### Arsenic-doped crystals that contain tellurium: maximum gap near the Fermi level, change in volume per atom and substitution energy

We ran HSE06 calculations in the unnamed plane-wave code on 7 arsenic-doped crystals that contain tellurium, and the table shows the resulting maximum gap near the Fermi level, change in volume per atom and substitution energy.

```json
[
  {"crystal": "Ga4SnSb2Te", "crystal structure": "I-42m", "defect": "As-doped, cell of 32 atoms", "max. gap near the Fermi level (eV)": 0.6, "change in volume (%)": -1.922, "substitution energy (eV)": 0.583},
  {"crystal": "Cu2HgSiTe4", "crystal structure": "I-42m", "defect": "As-doped, cell of 32 atoms", "max. gap near the Fermi level (eV)": 0.8, "change in volume (%)": -1.610, "substitution energy (eV)": 1.027},
  {"crystal": "Ag2HgGeTe3S", "crystal structure": "Cm", "defect": "As-doped, cell of 32 atoms", "max. gap near the Fermi level (eV)": 0.2, "change in volume (%)": -0.501, "substitution energy (eV)": 1.278},
  {"crystal": "In4CuAg3Te8", "crystal structure": "P-4", "defect": "As-doped, cell of 32 atoms", "max. gap near the Fermi level (eV)": 0.8, "change in volume (%)": -1.638, "substitution energy (eV)": 1.389},
  {"crystal": "Cu2GeTeS2", "crystal structure": "Imm2", "defect": "As-doped, cell of 30 atoms", "max. gap near the Fermi level (eV)": 0.8, "change in volume (%)": 0.704, "substitution energy (eV)": 1.688},
  {"crystal": "MgTe", "crystal structure": "R3m", "defect": "As-doped, cell of 42 atoms", "max. gap near the Fermi level (eV)": 2.1, "change in volume (%)": -0.687, "substitution energy (eV)": 2.318},
  {"crystal": "Sr5TeSe4", "crystal structure": "I4/m", "defect": "As-doped, cell of 40 atoms", "max. gap near the Fermi level (eV)": 1.4, "change in volume (%)": 0.318, "substitution energy (eV)": 3.063}
]
```

The substitution energy and the maximum gap near the Fermi level broadly move together here, with a higher substitution energy typically paired with a larger maximum gap near the Fermi level. As-doped Ag2HgGeTe3S and As-doped Ga4SnSb2Te break the pattern: As-doped Ag2HgGeTe3S has the higher substitution energy of the two (1.278 eV versus 0.583 eV), and still its maximum gap near the Fermi level (0.2 eV) is smaller than that of As-doped Ga4SnSb2Te (0.6 eV). Looking at the maximum gap near the Fermi level, the values span from 0.2 eV for As-doped Ag2HgGeTe3S to 2.1 eV for As-doped MgTe. All defects here are neutral, and the energies are given for atoms exchanged with the pure elements.